Calculations with PBE+D3 in VASP 6.6.1 have now been completed for 7 crystals of space group P6_3mc, and the table presents the resulting minimum direct gap, density and lattice parameter a. The mean atomic mass is included for reference. It is obtained from the formula and does not depend on the calculations.

```
crystal,mean atomic mass (u),minimum direct gap (eV),density (g/cm³),a (Å)
SiC,20.0,3.346,3.2,3.0842
ZnS,48.7,2.182,4.1,3.8046
GaInS2,62.2,0.926,4.3,3.7442
MgZn2O3,33.8,1.352,4.6,3.2793
CdS,72.2,1.133,4.8,4.1459
GaInSe2,85.6,0.308,5.2,3.9214
BiTeCl,124.0,1.215,6.1,4.2951
```

Of the crystals in the table, BiTeCl has the largest lattice parameter a, at 4.2951 Å, and SiC the smallest, at 3.0842 Å. Crystals with a higher mean atomic mass tend to have a larger lattice parameter a as well, although the relation is not strict. One departure from the trend concerns GaInS2 and ZnS. With a mean atomic mass of 62.2 u, GaInS2 lies above ZnS at 48.7 u, but its lattice parameter a, 3.7442 Å, is smaller than that of ZnS, 3.8046 Å.